# Birefringence, density and minimum direct gap: values for crystals that contain ytterbium

The table below gives the birefringence, density and minimum direct gap of 7 crystals that contain ytterbium, all calculated with PBE in VASP 6.6.1.

```
crystal           birefringence, extraordinary less ordinary index  density (g/cm³)  minimum direct gap (eV)
YbO (rock salt)                                             0.0000             11.8                      3.6
Yb2SO (P4/mmm)                                             -0.0319              8.9                      2.1
YbSe (rock salt)                                            0.0000              8.1                      2.8
YbS (rock salt)                                             0.0000              7.5                      2.9
NaYbTe2 (R-3m)                                             -0.4318              6.0                      2.3
NaYbSe2 (R-3m)                                             -0.3428              5.8                      3.0
NaYbS2 (R-3m)                                              -0.2983              4.9                      3.3
```

A higher density generally goes with a higher birefringence in this table, with some exceptions. The tendency does not hold for Yb2SO and YbS. With a density of 8.9 g/cm³, Yb2SO exceeds YbS (7.5 g/cm³), while its birefringence of -0.0319 is lower than the 0.0000 of YbS. A further exception is found in NaYbTe2 and NaYbS2. Although the density of NaYbTe2 is higher, at 6.0 g/cm³ compared with 4.9 g/cm³, its birefringence (-0.4318) is lower than that of NaYbS2 (-0.2983). For NaYbS2 -0.2983, NaYbSe2 -0.3428, NaYbTe2 -0.4318, where one element moves down its group, the birefringence diminishes throughout. The 3 crystals that contain sodium have a mean birefringence of -0.3576, against -0.0080 for the others.